### Table: lattice parameter a and density of crystals of space group P6/mmm that contain germanium

This entry records the lattice parameter a and density of 12 crystals of space group P6/mmm that contain germanium. The values came from MACE-MPA-0 calculations run in MACE.

| crystal | a (Å) | density (g/cm³) |
|---|---|---|
| GaRh3Ge2 | 5.4552 | 8.6 |
| GaIr3Ge2 | 5.4489 | 12.8 |
| ScRe6Ge6 | 5.3967 | 12.8 |
| YMn6Ge6 | 5.1829 | 7.4 |
| ScMn6Ge6 | 5.1230 | 7.3 |
| YMn6Si4Ge2 | 5.0686 | 6.3 |
| NbFe6Ge6 | 5.0572 | 8.1 |
| GaCo3Ge2 | 5.0345 | 7.8 |
| Ge2Sn | 4.9489 | 6.6 |
| SrGe2 | 4.5172 | 4.8 |
| CaGe2 | 4.4460 | 4.3 |
| EuGe2 | 4.4323 | 6.8 |

- The largest lattice parameter a in the table was found for GaRh3Ge2, at 5.4552 Å. The smallest lattice parameter a was that of EuGe2, at 4.4323 Å.
- The table showed a tendency for the lattice parameter a to be larger in crystals whose density was higher.
- One case ran the other way: NbFe6Ge6, with the higher density (8.1 g/cm³ against 7.4 g/cm³ for YMn6Ge6), had a lattice parameter a of 5.0572 Å, smaller than the 5.1829 Å of YMn6Ge6.
- GaCo3Ge2 and ScMn6Ge6 also went against the trend. GaCo3Ge2 had the higher density of the two (7.8 g/cm³ against 7.3 g/cm³), but its lattice parameter a was smaller, at 5.0345 Å against 5.1230 Å for ScMn6Ge6.
- The lattice parameter a did not follow a single direction down the group: GaCo3Ge2 5.0345 Å, GaRh3Ge2 5.4552 Å, GaIr3Ge2 5.4489 Å.